Listed below are the lattice parameters a of 9 crystals of the Cu3Au type. The numbers come from calculations with vdW-DF-cx as the method and VASP as the code. Unlike the other columns, the mean atomic mass needs no calculation. It is fixed by the chemical formula.

```
crystal  a (Å)  mean atomic mass (u)
ZrHg3    4.380                 173.2
Ti3Cu    3.926                  51.8
ZrAl3    4.084                  43.0
ZrIr3    3.945                 167.0
Pt3Rh    3.894                 172.0
Ti3Au    4.023                  85.1
NaIn3    4.651                  91.9
LaIn3    4.717                 120.8
Ti3Sn    4.116                  65.6
```

The largest lattice parameter a in this set belongs to LaIn3 (4.717 Å) and the smallest to Pt3Rh (3.894 Å). The mean atomic mass and the lattice parameter a show no clear relation in this table.